# A look at formation energy, volume per atom and band gap in crystals that contain lanthanum

Here are 9 crystals that contain lanthanum, each with its formation energy, volume per atom and band gap. The numbers come from calculations with AM05, run in SIESTA.

```
crystal       structure  formation energy (eV/atom)  volume per atom (Å³)  band gap (eV)
LaB2ClO4            P-1                     −2.7475                  13.4          4.422
La2B4BrClO8          P1                     −2.7189                  13.7          3.939
LaNbO4             P2/c                     −3.2757                  13.6          3.263
LaCuSO           P4/nmm                     −2.1486                  16.4          1.683
Li3La        Cu3Au type                      0.3000                  26.7          0.000
Li2LaYCu4P4       P-3m1                     −0.8342                  15.0          0.000
LaAl3Hg            I4mm                     −0.4775                  21.2          0.000
LaAl3Au            I4mm                     −0.6237                  20.5          0.000
LiLaCdP2           Pmmm                     −0.7887                  19.3          0.000
```

Look down the table, and a pattern appears. A higher formation energy generally goes with a larger volume per atom. The tendency does not hold for LaB2ClO4 and LaNbO4. Of the two, LaB2ClO4 has the higher formation energy, at −2.7475 eV/atom compared with −3.2757 eV/atom. But its volume per atom of 13.4 Å³ is smaller than the 13.6 Å³ of LaNbO4. Of all the crystals here, Li3La has the largest volume per atom, at 26.7 Å³. LaB2ClO4 has the smallest, at 13.4 Å³.